The following table holds the density of states near the Fermi level and mean nearest-neighbour distance of 12 films that contain titanium. The values come from calculations in Quantum ESPRESSO with PBE.

```
crystal	crystal structure	film	DOS within 0.2 eV of the Fermi level (states/eV per atom)	mean nearest-neighbour distance (Å)
Ti4O5(100)	I4/m	10.0 Å	0.38	2.0002
TiN(110)	rock salt	10.5 Å	0.47	2.0588
HfTi4N5(001)	Immm	15.3 Å	0.47	2.0837
TiNbO4(100)	Cmmm	6.7 Å	0.49	1.9111
Hf2TiN3(001)	Immm	18.9 Å	0.50	2.1822
ZrTi3N4(11-20)	R-3m	4.6 Å	0.53	2.0889
TiVWN3(010)	Amm2	8.5 Å	0.54	2.0558
TiPtSiGe(100)	Pmn2_1	5.4 Å	0.67	2.5212
ZrTiN2(11-20)	P-6m2	4.6 Å	0.69	2.0205
TiSi(100)	Cmmm	5.5 Å	0.94	2.6470
Ti2Al3Co(010)	–	12 Å, Co at the surface	0.98	2.6381
Ti2Nb5(001)	–	12 Å, Ti at the surface	1.31	2.8088
```

In the table, the density of states near the Fermi level of Ti2Nb5(001) (1.31 states/eV per atom) is the highest, and that of Ti4O5(100) (0.38 states/eV per atom) the lowest. As a tendency, the crystals with the larger mean nearest-neighbour distances also have the higher densities of states near the Fermi level. Compared with ZrTiN2(11-20), Hf2TiN3(001) has a larger mean nearest-neighbour distance (2.1822 Å against 2.0205 Å) but a density of states near the Fermi level that is lower (0.50 states/eV per atom against 0.69 states/eV per atom). This pair runs against the tendency. The 6 crystals that contain nitrogen have a mean density of states near the Fermi level of 0.53 states/eV per atom, the others a mean of 0.80 states/eV per atom.